### Outward shift of the neighbours and gap between filled and empty levels of point defects in crystals that contain chromium

For 8 point defects in crystals that contain chromium, outward shift of the neighbours and gap between filled and empty levels were calculated with PBEsol in GPAW and are tabulated below.

| crystal | crystal structure | defect | mean outward shift of neighbours (Å) | gap between filled and empty levels (eV) |
|---|---|---|---|---|
| CaCrF4 | I4/mcm | Cr vacancy, cell of 23 atoms | 0.34 | 0.32 |
| NaCrS2 | R-3m | S vacancy, cell of 27 atoms | 0.03 | 0.23 |
| Cr2MoSi6 | C222 | Cr-on-Mo antisite, cell of 36 atoms | -0.04 | 0.20 |
| CrSiTe3 | – | Cr-on-Si antisite, sheet, cell of 30 atoms | -0.11 | 0.20 |
| Cr2WSi6 | C222 | Cr-on-W antisite, cell of 36 atoms | -0.05 | 0.17 |
| Cr3AlCl4O4 | – | Cr vacancy (6-fold site), sheet, cell of 23 atoms | 0.13 | 0.02 |
| CrSi2 | P6_222 | Si-on-Cr antisite, cell of 27 atoms | 0.03 | 0.00 |
| CrGeTe3 | – | Te-on-Cr antisite, sheet, cell of 30 atoms | 0.26 | 0.00 |

No clear trend links the outward shift of the neighbours to the gap between filled and empty levels for these crystals.